## Table of maximum shift of a host atom, outward shift of the neighbours and defect formation energy for calcium vacancies

The table below lists the maximum shift of a host atom, outward shift of the neighbours and defect formation energy of 14 calcium vacancies, all calculated with PBE in Quantum ESPRESSO 7.5.

| crystal | crystal structure | defect | max. shift of a host atom (Å) | mean outward shift of neighbours (Å) | defect formation energy (eV) |
|---|---|---|---|---|---|
| CaAl2 | cubic Laves | Ca vacancy, cell of 23 atoms | 0.206 | -0.018 | 1.1 |
| CaAg | Cmcm | Ca vacancy, cell of 23 atoms | 0.112 | 0.029 | 1.9 |
| CaMnSi | P4/nmm | Ca vacancy, cell of 23 atoms | 0.154 | -0.012 | 2.4 |
| Ca2Ge | I4/mmm | Ca vacancy, +1.5% biaxial strain in the (001) plane, cell of 23 atoms | 0.202 | 0.114 | 2.7 |
| CaSc2CO2 | I4/mmm | Ca vacancy, cell of 29 atoms | 0.295 | 0.288 | 2.9 |
| CaAl2Si2 | P-3m1 | Ca vacancy, +1% biaxial strain in the (0001) plane, cell of 29 atoms | 0.050 | -0.037 | 3.4 |
| Ca2NF | R-3m | Ca vacancy, cell of 27 atoms | 0.302 | 0.225 | 4.4 |
| CaCuO2 | P4/mmm | Ca vacancy, cell of 31 atoms | 0.153 | 0.149 | 6.7 |
| SrCaCu2O4 | P4/mmm | Ca vacancy, cell of 31 atoms | 0.143 | 0.142 | 7.1 |
| Ca2Pt3O8 | R-3m | Ca vacancy, cell of 25 atoms | 0.157 | 0.102 | 7.6 |
| Na2CaOF2 | P4/mmm | Ca vacancy, cell of 23 atoms | 0.520 | 0.183 | 8.7 |
| SrCaC2O6 | Pmc2_1 | Ca vacancy, cell of 39 atoms | 0.429 | 0.274 | 8.8 |
| CaZnF4 | I4_1/a | Ca vacancy, cell of 23 atoms | 0.562 | 0.296 | 13.4 |
| CaF2 | I4/mmm | Ca vacancy, +1% biaxial strain in the (001) plane, cell of 23 atoms | 0.188 | 0.188 | 13.5 |

- Of the crystals in the table, the Ca vacancy in CaZnF4 has the largest outward shift of the neighbours (0.296 Å) and the Ca vacancy in CaAl2Si2 the smallest outward shift of the neighbours (-0.037 Å).
- The maximum shift of a host atom and the outward shift of the neighbours mostly move together in this table, with a larger maximum shift of a host atom usually meaning a larger outward shift of the neighbours.
- An example that does not fit is the Ca vacancy in CaAl2, whose maximum shift of a host atom of 0.206 Å is larger than the 0.153 Å of the Ca vacancy in CaCuO2, while its outward shift of the neighbours, at -0.018 Å, is smaller than the 0.149 Å of the Ca vacancy in CaCuO2.
- Although the Ca vacancy in CaMnSi and the Ca vacancy in CaCuO2 hardly differ in maximum shift of a host atom (0.154 Å, 0.153 Å), they differ clearly in outward shift of the neighbours (-0.012 Å, 0.149 Å).

The defect energies are for neutral defects, with atoms exchanged against the pure elements.